Listed in this table are 11 point defects in crystals that contain silicon, together with their change in volume per atom and maximum gap near the Fermi level. All values were calculated with GFN1-xTB using tblite.

| crystal | crystal structure | defect | change in volume (%) | max. gap near the Fermi level (eV) |
|---|---|---|---|---|
| Si4SnC5 | P3m1 | 8.33% Ga | 1.25 | 2.1 |
| Si3Ge2 | R3m | 5.56% B | -3.22 | 0.3 |
| SiGe | R3m | 6.25% P, +0.5% biaxial strain in the (0001) plane | -0.13 | 0.2 |
| Si5SnN8 | Pm | 12.5% O | 3.68 | 1.8 |
| Si5Ge7 | Cm | 6.67% P | -0.76 | 0.3 |
| Si11Sn | Cm | As-doped, cell of 36 atoms | -0.52 | 0.5 |
| Si5SnC6 | P3m1 | 5% Ga | 0.77 | 1.5 |
| SiC | Imm2 | 12.5% N, −3% biaxial strain in the (110) plane | 0.07 | 1.1 |
| SiGe5C6 | P31m | 20% Al | 1.29 | 0.5 |
| Si3Ge | R3m | 12.5% As, +4.5% biaxial strain in the (0001) plane | -0.89 | 0.2 |
| Si6SnC7 | R3m | 4.76% P | 2.45 | 1.2 |

As a rule, the maximum gap near the Fermi level and the change in volume per atom rise together in this table, although individual crystals may depart from this. Compare Si4SnC5 with 8.33% Ga and Si6SnC7 with 4.76% P: the maximum gap near the Fermi level is larger for Si4SnC5 with 8.33% Ga (2.1 eV against 1.2 eV), whereas the change in volume per atom of Si4SnC5 with 8.33% Ga is smaller (1.25 % against 2.45 %). This does not follow the tendency. The mean maximum gap near the Fermi level is 0.3 eV for the 5 crystals that contain germanium, as against 1.4 eV for the rest of the table.